Outward shift of the neighbours, defect formation energy and maximum shift of a host atom for a set of point defects in crystals that contain selenium

Using MACE 0.3.16 with MACE-MPA-0, I obtained outward shift of the neighbours, defect formation energy and maximum shift of a host atom for 13 point defects in crystals that contain selenium. These are listed in the table.

| crystal | crystal structure | defect | mean outward shift of neighbours (Å) | defect formation energy (eV) | max. shift of a host atom (Å) |
|---|---|---|---|---|---|
| Zn3Hg2Se3S2 | R3m | Hg vacancy (next to 1 S and 3 Se), cell of 29 atoms | −0.345 | 1.18 | 0.421 |
| Cu3SbSe4 | I-42m | Cu-on-Sb antisite, cell of 32 atoms | −0.220 | 0.55 | 0.222 |
| Al2GaInSe4 | – | Se vacancy (next to 2 Al and 1 Ga), sheet, cell of 31 atoms | −0.158 | 3.10 | 0.221 |
| Cd4SeS3 | P3m1 | Cd vacancy (site 1 of 4), cell of 31 atoms | −0.135 | 2.69 | 0.205 |
| Y2TeSe | R-3m | Se vacancy, cell of 27 atoms | −0.135 | 3.84 | 0.152 |
| Ge2SnTe2Se | Cm | Ge-on-Sn antisite, cell of 24 atoms | −0.082 | 0.39 | 0.150 |
| InCuSe2 | I-42d | Cu-on-Se antisite, cell of 32 atoms | −0.044 | 2.45 | 0.441 |
| Cd6TeSe2S3 | P3m1 | Cd vacancy (site 1 of 6), cell of 35 atoms | −0.042 | 2.74 | 0.175 |
| SnSeS | – | Se-on-Sn antisite, sheet, cell of 36 atoms | −0.022 | 1.82 | 0.103 |
| CsPt2Se3 | R-3m | Cs vacancy, cell of 23 atoms | −0.004 | 2.32 | 0.076 |
| Sn4Pb2Se3S3 | Pm | S-on-Sn antisite (site 4 of 4), cell of 24 atoms | 0.040 | 1.72 | 0.516 |
| Zn2TeSe | R3m | Se vacancy, cell of 27 atoms | 0.073 | 3.30 | 0.815 |
| Zr3Se2S4 | – | Se vacancy, sheet, cell of 26 atoms | 0.318 | 2.06 | 0.343 |

Comparing the outward shift of the neighbours with the defect formation energy, I find no consistent pattern. All defects are taken as neutral. Their energies refer to atoms exchanged with the pure elements.